Computed substitution energy, gap between filled and empty levels and change in volume per atom for selenium-doped crystals that contain oxygen

We calculate substitution energy, gap between filled and empty levels and change in volume per atom for 19 selenium-doped crystals that contain oxygen with PBEsol, running the unnamed code, and list the results below.

<table>
<tr><th>crystal</th><th>crystal structure</th><th>defect</th><th>substitution energy (eV)</th><th>gap between filled and empty levels (eV)</th><th>change in volume (%)</th></tr>
<tr><td>KClO3</td><td>P2_1/m</td><td>Se-doped, cell of 40 atoms</td><td>-1.1</td><td>0.7</td><td>1.1</td></tr>
<tr><td>SrBi2O6</td><td>P-31m</td><td>Se-doped, cell of 27 atoms</td><td>2.2</td><td>0.3</td><td>4.5</td></tr>
<tr><td>Sr2CrClO4</td><td>Pbcm</td><td>Se-doped, cell of 32 atoms</td><td>2.3</td><td>0.0</td><td>-0.2</td></tr>
<tr><td>BaScIO2</td><td>Cmcm</td><td>Se-doped, cell of 30 atoms</td><td>2.3</td><td>0.1</td><td>-0.8</td></tr>
<tr><td>PbO2</td><td>Pa-3</td><td>Se-doped, cell of 24 atoms</td><td>2.8</td><td>0.0</td><td>5.1</td></tr>
<tr><td>V2O5</td><td>Pmmn</td><td>Se-doped, cell of 28 atoms</td><td>3.1</td><td>0.9</td><td>16.0</td></tr>
<tr><td>InCuO2</td><td>R-3m</td><td>Se-doped, cell of 28 atoms</td><td>3.2</td><td>0.4</td><td>4.7</td></tr>
<tr><td>MgZn3O4</td><td>P3m1</td><td>Se-doped, cell of 32 atoms</td><td>3.2</td><td>0.3</td><td>4.5</td></tr>
<tr><td>SbO2</td><td>C2/c</td><td>Se-doped, cell of 36 atoms</td><td>3.7</td><td>0.0</td><td>1.2</td></tr>
<tr><td>ZnWO4</td><td>P2/c</td><td>Se-doped, cell of 24 atoms</td><td>3.9</td><td>2.4</td><td>29.1</td></tr>
<tr><td>LiNbO3</td><td>R-3</td><td>Se-doped, cell of 40 atoms</td><td>4.3</td><td>2.5</td><td>6.2</td></tr>
<tr><td>TiO2</td><td>Pnma</td><td>Se-doped, cell of 24 atoms</td><td>4.7</td><td>1.4</td><td>7.6</td></tr>
<tr><td>MgWO4</td><td>P2/c</td><td>Se-doped, cell of 24 atoms</td><td>5.2</td><td>1.9</td><td>11.4</td></tr>
<tr><td>TiAl2O5</td><td>Cmcm</td><td>Se-doped, cell of 48 atoms</td><td>5.8</td><td>1.9</td><td>4.7</td></tr>
<tr><td>MgTi2O5</td><td>Cmcm</td><td>Se-doped, cell of 48 atoms</td><td>5.9</td><td>1.7</td><td>2.9</td></tr>
<tr><td>Sr2TiO4</td><td>I4/mmm</td><td>Se-doped, cell of 35 atoms</td><td>6.1</td><td>1.5</td><td>6.4</td></tr>
<tr><td>PbTiO3</td><td>P4mm</td><td>Se-doped, cell of 40 atoms</td><td>7.7</td><td>2.0</td><td>3.8</td></tr>
<tr><td>MgAl2O4</td><td>Cmcm</td><td>Se-doped, cell of 70 atoms</td><td>7.7</td><td>3.2</td><td>3.3</td></tr>
<tr><td>SiO2</td><td>P4_12_12</td><td>Se-doped, cell of 24 atoms</td><td>7.8</td><td>3.7</td><td>-0.6</td></tr>
</table>

We see a general tendency for a higher substitution energy to go with a larger gap between filled and empty levels. Compare Se-doped SbO2 with Se-doped KClO3: the substitution energy of Se-doped SbO2 is higher (3.7 eV against -1.1 eV), and still its gap between filled and empty levels is smaller, at 0.0 eV against 0.7 eV. One more counterexample comes from Se-doped Sr2TiO4 and Se-doped ZnWO4. For substitution energy, we get 6.1 eV for Se-doped Sr2TiO4 and 3.9 eV for Se-doped ZnWO4. For gap between filled and empty levels, we get 1.5 eV for Se-doped Sr2TiO4 and 2.4 eV for Se-doped ZnWO4. So Se-doped Sr2TiO4 has the higher substitution energy but the smaller gap between filled and empty levels. Se-doped PbTiO3 matches Se-doped SiO2 closely in substitution energy (7.7 eV against 7.8 eV) but not in gap between filled and empty levels, where it has 2.0 eV against 3.7 eV. The substitution energy spans from -1.1 eV for Se-doped KClO3 to 7.8 eV for Se-doped SiO2. Each defect is neutral, and its energy counts atoms exchanged with the pure elements.